**Table of minimum optical phonon frequency, volume per atom and formation energy for crystals that contain mercury**

For 10 crystals that contain mercury, the table gives minimum optical phonon frequency, volume per atom and formation energy as calculated with PET-OMat-S in UPET.

| crystal | structure | min. optical phonon at Γ (cm⁻¹) | volume per atom (Å³) | formation energy (eV/atom) |
|---|---|---|---|---|
| ZrHgIr4 | F-43m | -72.5 | 17.15 | -0.199 |
| Hg3Pb2SeS4 | Imm2 | -30.1 | 31.21 | -0.218 |
| HgPbTeSe | Pmm2 | 20.6 | 38.93 | -0.219 |
| HgCdTe2 | P3m1 | 24.5 | 36.69 | -0.306 |
| Zn2CdHgTe4 | P-42m | 27.3 | 32.94 | -0.382 |
| Ac4MgHgGe2 | R-3m | 37.4 | 31.64 | -0.400 |
| BeHgS2 | R3m | 61.5 | 20.06 | -0.445 |
| Cd2HgSe2S | Imm2 | 28.3 | 28.89 | -0.467 |
| ZnCdHgS3 | Cm | 36.4 | 24.24 | -0.518 |
| Mg2HgSeS2 | P3m1 | 33.6 | 25.60 | -0.924 |

Here the formation energy says little about the volume per atom. The mean volume per atom is 36.19 Å³ among the 3 crystals that contain tellurium and 25.54 Å³ among the rest. Imaginary frequencies appear in the table with a negative sign. Each one means that the structure, as given, is not stable.